Computed maximum atomic spin moment, substitution energy and gap between filled and empty levels of point defects in crystals that contain sulfur

Here 16 point defects in crystals that contain sulfur appear with their maximum atomic spin moment, substitution energy and gap between filled and empty levels, each computed with r2SCAN using VASP.

```
crystal,crystal structure,defect,max. spin moment of an atom (μB),substitution energy (eV),gap between filled and empty levels (eV)
Sc2S3,Fddd,"Bi-doped, cell of 40 atoms",0.331,4.084,0.000
SrAlGaS4,P4/nbm,"Sn-doped, cell of 28 atoms",0.193,3.837,0.480
Mg2InCuS4,I-42m,"Bi-doped, cell of 32 atoms",0.270,3.589,0.000
PtS,P4_2/mmc,"Sn-doped, cell of 32 atoms",0.254,3.168,0.000
In5AgSe4S4,P-42m,"N-doped, cell of 28 atoms",0.574,3.049,0.411
Zn3Al2S6,R3,"N-doped, cell of 33 atoms",0.605,2.814,1.832
CdAg2SiS4,Pmn2_1,"Sb-doped, cell of 32 atoms",0.187,2.647,0.271
In2S3,R-3c,"As-doped, cell of 30 atoms",0.321,2.248,0.184
Tl3SbS3,R3m,"P-doped, cell of 28 atoms",0.274,2.176,0.099
SiS2,I-42d,"In-doped, cell of 48 atoms",0.082,1.901,0.000
InAg2BiS4,Pmn2_1,"Sn-doped, cell of 32 atoms",0.149,1.337,0.000
ZnS,wurtzite,"Cr-doped, cell of 36 atoms",3.657,1.156,0.000
SnS2,I4_1/amd,"Fe-doped, cell of 24 atoms",2.141,0.942,0.535
Cu2ZnSnS4,I-4,"Fe-doped, cell of 32 atoms",3.339,0.818,0.376
Mg4TeS3,Pm,"Br-doped, cell of 32 atoms",0.053,0.672,0.578
CoCu2SnS4,I-42m,"Fe-doped, cell of 32 atoms",3.309,-0.018,0.239
```

The table reveals no clear link between the substitution energy and the maximum atomic spin moment. The maximum atomic spin moment ranges from 0.053 μB for Br-doped Mg4TeS3 to 3.657 μB for Cr-doped ZnS.

We treat the defects as neutral and take the pure elements as the source and sink of exchanged atoms.